Calculated Young's modulus, bulk modulus, transverse speed of sound and longitudinal speed of sound of crystals of space group Cmmm

The table lists the Young's modulus, bulk modulus, transverse speed of sound and longitudinal speed of sound of 11 crystals of space group Cmmm, which I calculated with SevenNet-l3i5 in SevenNet.

| crystal | Young's modulus (GPa) | bulk modulus (GPa) | transverse speed of sound (km/s) | longitudinal speed of sound (km/s) |
|---|---|---|---|---|
| Ba3Nb2SnO9 | 191.58 | 144 | 3.385 | 6.11 |
| Pb4TeSe3 | 53.72 | 43 | 1.623 | 3.00 |
| Al6CoNi3Ru2 | 154.10 | 193 | 2.922 | 6.37 |
| Ge4TeSe3 | 82.56 | 53 | 2.419 | 4.14 |
| Zn2SeO | 59.19 | 70 | 2.056 | 4.40 |
| Mn3Zn4Ni | 114.78 | 125 | 2.365 | 4.88 |
| Sn4TeSe3 | 56.51 | 45 | 1.906 | 3.51 |
| Mn3Zn4Pt | 79.93 | 94 | 1.783 | 3.79 |
| Sc5InN6 | 304.53 | 197 | 4.965 | 8.51 |
| ZrTeO4 | 167.65 | 155 | 3.374 | 6.56 |
| Ta3VC4 | 407.19 | 317 | 3.581 | 6.54 |

Crystals with a higher Young's modulus mostly have a higher transverse speed of sound as well. This does not hold for Mn3Zn4Ni and Ge4TeSe3. With 114.78 GPa against 82.56 GPa, Mn3Zn4Ni has the higher Young's modulus, yet its transverse speed of sound is lower: 2.365 km/s against 2.419 km/s.